# Films that contain silicon and their calculated work function, density of states near the Fermi level and surface energy

For this numerical experiment the work function, density of states near the Fermi level and surface energy of 13 films that contain silicon were calculated with PBE, using GPAW, and the results are collected in the following table.

| crystal | crystal structure | film | work function (eV) | DOS within 0.2 eV of the Fermi level (states/eV per atom) | surface energy (J/m²) |
|---|---|---|---|---|---|
| WMoSi4(100) | P4/nmm | 8.1 Å | 4.9 | 0.57 | 2.63 |
| TaReSi4(100) | C2/m | 4.0 Å | 4.5 | 0.98 | 2.05 |
| TiSi2(100) | Cmcm | 8.9 Å | 4.5 | 0.58 | 1.96 |
| TiTaSi3Ge(100) | C2 | 6.4 Å | 4.2 | 0.54 | 1.86 |
| Fe3Si(111) | Cu3Au type | 8.3 Å | 4.8 | 0.67 | 1.85 |
| HfCoSi(110) | half-Heusler | 10.2 Å | 3.9 | 0.88 | 1.69 |
| ZnCo3Si5(11-20) | P3m1 | 5.7 Å | 4.7 | 0.59 | 1.53 |
| Nb2SiN3(10-10) | P-3m1 | 7.4 Å | 3.8 | 0.58 | 1.26 |
| CoAuSi2(100) | Pmn2_1 | 3.5 Å | 4.7 | 0.40 | 1.13 |
| SrPtSi(001) | P2_13 | 13.1 Å | 3.3 | 0.46 | 1.12 |
| Si3GeSn2C4(11-20) | P3m1 | 5.2 Å | 4.7 | 0.28 | 1.12 |
| NiSi(001) | P2_13 | 6.8 Å | 4.6 | 0.39 | 0.85 |
| SiGeC(11-20) | P3m1 | 6.7 Å | 4.5 | 0.26 | 0.82 |

The density of states near the Fermi level spans a range from 0.26 states/eV per atom for SiGeC(11-20) up to 0.98 states/eV per atom for TaReSi4(100). A general tendency emerges from the data, in that a higher surface energy is usually found in crystals with a higher density of states near the Fermi level. One pair that departs from this trend is HfCoSi(110) and WMoSi4(100). Although the density of states near the Fermi level of HfCoSi(110) is higher (0.88 states/eV per atom compared with 0.57 states/eV per atom), its surface energy of 1.69 J/m² is lower than the 2.63 J/m² found for WMoSi4(100). For WMoSi4(100) the density of states near the Fermi level is 0.57 states/eV per atom and for Nb2SiN3(10-10) it is 0.58 states/eV per atom, so the two hardly differ, yet the surface energy amounts to 2.63 J/m² in the first case and 1.26 J/m² in the second.